I ran PET-MAD-S 1.6 calculations in UPET for 9 crystals of space group Imm2, and the table below gives the mean nearest-neighbour distance, minimum optical phonon frequency and maximum zone-centre phonon frequency without LO shift that came out of them.

<table>
<tr><th>crystal</th><th>mean nearest-neighbour distance (Å)</th><th>min. optical phonon at Γ (cm⁻¹)</th><th>max. phonon at Γ, no LO shift (cm⁻¹)</th></tr>
<tr><td>SnPb2TeSe2</td><td>3.0734</td><td>-86</td><td>121</td></tr>
<tr><td>TiTa3WC5</td><td>2.1985</td><td>-58</td><td>621</td></tr>
<tr><td>HfTa3WC5</td><td>2.2120</td><td>-47</td><td>633</td></tr>
<tr><td>TiRuMo2N2</td><td>2.0891</td><td>-47</td><td>513</td></tr>
<tr><td>Sc4Cu4Se7S</td><td>2.4275</td><td>21</td><td>336</td></tr>
<tr><td>AlIn2SbAs2</td><td>2.6017</td><td>48</td><td>330</td></tr>
<tr><td>Mg3Se2S</td><td>2.4973</td><td>77</td><td>335</td></tr>
<tr><td>In2MoB2</td><td>2.0973</td><td>78</td><td>792</td></tr>
<tr><td>Nb2GeSe</td><td>2.6227</td><td>142</td><td>297</td></tr>
</table>

The maximum zone-centre phonon frequency without LO shift and the mean nearest-neighbour distance broadly run against each other here, so that a higher maximum zone-centre phonon frequency without LO shift usually comes with a smaller mean nearest-neighbour distance. Not every pair fits, though. HfTa3WC5 has a maximum zone-centre phonon frequency without LO shift of 633 cm⁻¹ and TiRuMo2N2 one of 513 cm⁻¹, so HfTa3WC5 is the one with the higher maximum zone-centre phonon frequency without LO shift, and still its mean nearest-neighbour distance of 2.2120 Å is larger than the 2.0891 Å of TiRuMo2N2. The mean nearest-neighbour distance ranges from 2.0891 Å for TiRuMo2N2 up to 3.0734 Å for SnPb2TeSe2. In the phonon table, any negative frequency should be read as an imaginary one. Where one appears, the structure is not stable in this form.